Calculations with HSE06 in VASP 6.6.1 gave volume per atom and lattice parameter b for 8 crystals of space group I2_12_12_1 that contain arsenic. The results are listed below. Unlike the other values, the mean atomic mass is fixed by the formula. These calculations do not show whether all of these crystals can be made. Some exist only on paper.

| crystal | volume per atom (Å³) | b (Å) | mean atomic mass (u) |
|---|---|---|---|
| MgGeSbAs | 27.8 | 6.2463 | 73.40 |
| CdSiSbAs | 27.0 | 6.1921 | 84.29 |
| MgSnAsP | 26.2 | 6.0184 | 62.23 |
| MgGeAsP | 23.2 | 5.8887 | 50.71 |
| ZnSiSbAs | 24.5 | 5.8832 | 72.54 |
| ZnSnAsP | 24.0 | 5.7800 | 72.50 |
| Ga3CuAsPTe2 | 24.4 | 5.7610 | 79.23 |
| ZnSiAsP | 20.3 | 5.5303 | 49.84 |

The lattice parameter b is largest for MgGeSbAs (6.2463 Å) and smallest for ZnSiAsP (5.5303 Å). Where the lattice parameter b is larger, the volume per atom is mostly larger too.

MgGeAsP does not follow this. Its lattice parameter b is larger than that of Ga3CuAsPTe2, 5.8887 Å against 5.7610 Å. Yet its volume per atom is smaller: 23.2 Å³ against 24.4 Å³. Of the crystals in the table, 3 contain antimony. Mean lattice parameter b of this group: 6.1072 Å. Mean lattice parameter b of the others: 5.7957 Å.